# Table of formation energy and elastic constant C33: crystals that contain hafnium

I used UPET with PET-OMAD-S to calculate the formation energy and elastic constant C33 of the 13 crystals that contain hafnium in this table.

```
crystal            formation energy (eV/atom)  C33 (GPa)
HfNb2N3 (P4/mmm)                        -1.44        565
HfTiC2 (I4_1/amd)                       -0.92        536
ZrHfNb2N4 (P-6m2)                       -1.63        456
HfNbWC3 (P3m1)                          -0.54        448
Hf2NbCN2 (P3m1)                         -1.50        429
HfTiVN3 (P3m1)                          -1.66        395
HfTi7S8 (P-6m2)                         -1.65        330
HfMoN (I-4m2)                           -0.91        246
Hf2Ge (I4/mcm)                          -0.72        213
Hf3Ga2Cu4 (P-62m)                       -0.34        187
Hf2Cu (I4/mmm)                          -0.16        149
Hf3Be (P6_3/mmc)                         0.11        145
MgHfSb2 (R-3m)                          -0.37         81
```

On the whole, the formation energy is lower where the elastic constant C33 is higher. I note HfNb2N3 against HfTiVN3 as an exception: the elastic constant C33 is 565 GPa vs. 395 GPa, so the elastic constant C33 of HfNb2N3 is higher, while its formation energy, -1.44 eV/atom, is higher than the -1.66 eV/atom I get for HfTiVN3.